Logged here are 7 crystals of four elements with their elastic constant C11, density, bulk modulus and Young's modulus, computed at the PET-OMat-S level using UPET.

```
crystal      structure  C11 (GPa)  density (g/cm³)  bulk modulus (GPa)  Young's modulus (GPa)
TaCrMo4N6         P3m1      471.6             9.73                 316                 478.98
Ti2TaCrC2     P6_3/mmc      401.8             7.84                 234                 281.19
ZrHfNbN3          P3m1      401.6             9.64                 255                 313.31
HfTa2SiC2         P3m1      322.9            12.03                 206                 163.88
CoNi2Mo2Si4       P3m1      222.2             6.30                 171                 143.16
Li2ZrMoO6           R3      182.5             4.48                 103                 152.91
Li2ZnAg4Pb        R-3m       93.2             8.27                  58                  41.33
```

Of the crystals listed, TaCrMo4N6 has the highest elastic constant C11, at 471.6 GPa, whilst Li2ZnAg4Pb has the lowest, at 93.2 GPa. Where the bulk modulus is higher, the elastic constant C11 is mostly higher as well, though not in every case. ZrHfNbN3 goes against this: its bulk modulus is higher than that of Ti2TaCrC2 (255 GPa against 234 GPa), yet its elastic constant C11 is lower (401.6 GPa against 401.8 GPa).

Calculations of this kind do not show whether all of these crystals can be made, and some exist only on paper.